**Table of volume per atom, formation energy and minimum direct gap for crystals of space group C2/m**

For this part of the report, 9 crystals of space group C2/m were calculated with r2SCAN in the unnamed code, and their volume per atom, formation energy and minimum direct gap are given in the table. Whether each of these crystals can be made was not shown by these calculations, and a few of them exist only on paper.

```
crystal    volume per atom (Å³)  formation energy (eV/atom)  minimum direct gap (eV)
La2ScAlO6                 12.06                     -3.7118                    4.559
Y2ScAlO6                  11.28                     -3.6949                    4.843
Lu2ScAlO6                 11.06                     -3.6416                    4.535
La2ScGaO6                 12.52                     -3.3954                    4.741
La2ScInO6                 13.71                     -3.2981                    4.884
ScAlGa2O6                 10.13                     -2.6564                    2.498
ScAlIn2O6                 11.03                     -2.5954                    2.205
Pb2TeSe                   32.15                     -0.5797                    0.873
Mg2C3                     10.84                      0.0451                    2.645
```

The formation energy ranged from -3.7118 eV/atom for La2ScAlO6 to 0.0451 eV/atom for Mg2C3. When the crystals were compared, those with a larger minimum direct gap mostly had a lower formation energy. La2ScInO6 and La2ScAlO6 went against this. With 4.884 eV, La2ScInO6 had a larger minimum direct gap than La2ScAlO6, which had 4.559 eV. Even so, the formation energy of La2ScInO6, -3.2981 eV/atom, was higher than that of La2ScAlO6, -3.7118 eV/atom. Mg2C3 and ScAlIn2O6 likewise went against the tendency. In our results Mg2C3 showed the larger minimum direct gap (2.645 eV versus 2.205 eV) together with a higher formation energy (0.0451 eV/atom versus -2.5954 eV/atom). Going down the group in the series La2ScAlO6 -3.7118 eV/atom, La2ScGaO6 -3.3954 eV/atom, La2ScInO6 -3.2981 eV/atom, the formation energy rose each time.